### Table of elastic constant C11 and elastic constant C12: crystals that contain copper

Below are the elastic constant C11 and elastic constant C12 of 8 crystals that contain copper, all calculated in UPET at the PET-OMat-S level.

| crystal | structure | C11 (GPa) | C12 (GPa) |
|---|---|---|---|
| TiNbCu3 | I4mm | 158.5 | 147.09 |
| CuH | rock salt | 103.7 | 141.82 |
| NaLiCu2Te2 | P-3m1 | 81.0 | 36.65 |
| NbCu | CsCl type | 135.0 | 170.94 |
| TaCu | NiAs type | 177.8 | 200.67 |
| CuAg2Sn | Heusler | 70.8 | 87.21 |
| Ba2CuS3 | P-6 | 35.1 | 45.82 |
| MgCuBiBr | P4/mmm | 27.4 | 44.97 |

Of all entries, TaCu has the highest elastic constant C11, at 177.8 GPa, while MgCuBiBr has the lowest, at 27.4 GPa. In most pairs of crystals, the one with the higher elastic constant C12 also has the higher elastic constant C11. Ba2CuS3 goes against this: its elastic constant C12 is higher than that of NaLiCu2Te2 (45.82 GPa against 36.65 GPa), yet its elastic constant C11 is lower (35.1 GPa against 81.0 GPa).